# Computed mean nearest-neighbour distance, work function and surface energy for films with (10-10) faces

Here are the mean nearest-neighbour distance, work function and surface energy I calculated for 14 films with (10-10) faces, using PBEsol as implemented in VASP 6.6.1.

\begin{tabular}{lrrrrr}
\hline
crystal & crystal structure & film & mean nearest-neighbour distance (Å) & work function (eV) & surface energy (J/m²) \\
\hline
MgSiN2(10-10) & R-3m & 4.1 Å & 1.823 & 3.5 & 2.8 \\
Si2C(10-10) & P-3m1 & 5.5 Å & 1.849 & 4.8 & 1.5 \\
Ti2CO(10-10) & R-3m & 5.2 Å & 1.953 & 4.1 & 3.1 \\
Ta5NbN6(10-10) & P-62m & 9.0 Å & 2.028 & 4.7 & 3.5 \\
Hf3CN2(10-10) & P6\_322 & 4.7 Å & 2.111 & 3.9 & 3.3 \\
NiPdSi(10-10) & P-62m & 15.8 Å & 2.337 & 4.8 & 2.1 \\
PdPtSi(10-10) & P-62m & 11.1 Å & 2.410 & 4.9 & 1.8 \\
Hf3Sb2S3(10-10) & P-62m & 6.3 Å & 2.472 & 3.6 & 1.5 \\
NiTe2(10-10) & CdI2 type & 10.0 Å & 2.504 & 4.8 & 0.6 \\
InNi(10-10) & P6/mmm & 12.0 Å & 2.559 & 4.2 & 1.3 \\
CuBi(10-10) & NiAs type & 15.0 Å & 2.635 & 4.1 & 0.6 \\
Cd(10-10) & hcp & 15.2 Å & 2.933 & 4.1 & 0.5 \\
CaCdPb(10-10) & P-62m & 20.0 Å & 3.065 & 3.3 & 0.8 \\
Mg5In(10-10) & P-62m & 19.2 Å & 3.110 & 3.5 & 0.8 \\
\hline
\end{tabular}

No crystal in the table has a mean nearest-neighbour distance above that of Mg5In(10-10), which is 3.110 Å, or below that of MgSiN2(10-10), which is 1.823 Å. The surface energy tends to move opposite to the mean nearest-neighbour distance, in the sense that crystals whose mean nearest-neighbour distance is larger mostly have a lower surface energy. An example that does not follow the pattern is Ta5NbN6(10-10), whose mean nearest-neighbour distance of 2.028 Å exceeds the 1.823 Å of MgSiN2(10-10), while the surface energy of Ta5NbN6(10-10) (3.5 J/m²) is higher than that of MgSiN2(10-10) (2.8 J/m²). With a mean nearest-neighbour distance of 1.823 Å, MgSiN2(10-10) is almost level with Si2C(10-10) at 1.849 Å, but the surface energy is 2.8 J/m² for MgSiN2(10-10) and 1.5 J/m² for Si2C(10-10).